This table contains effective electron mass and effective hole mass of 9 single layers. The values come from LDA (VWN) calculations run in FLEUR MaX-R8.1. The crystal structures were relaxed with PBEsol beforehand.

```
crystal  electron mass (mₑ)  hole mass (mₑ)
Na2O                   0.52             1.1
Cs2O                   0.45             4.5
Rb2O                   0.45             3.0
HfSeS                  0.34             0.2
SnSeS                  0.33             0.3
ZrSe2                  0.32             0.2
SnSe2                  0.31             0.3
HfSe2                  0.29             0.2
Tl2O                   0.11             0.2
```

The data show a tendency for effective hole mass to increase with effective electron mass: entries with a larger effective electron mass mostly have a larger effective hole mass. The tendency does not hold for HfSeS compared with SnSe2. With effective electron mass values of 0.34 mₑ and 0.31 mₑ, their effective hole masses are 0.2 mₑ and 0.3 mₑ, so the effective hole mass of HfSeS is smaller. Of all entries, Na2O shows the largest effective electron mass (0.52 mₑ) and Tl2O the smallest (0.11 mₑ).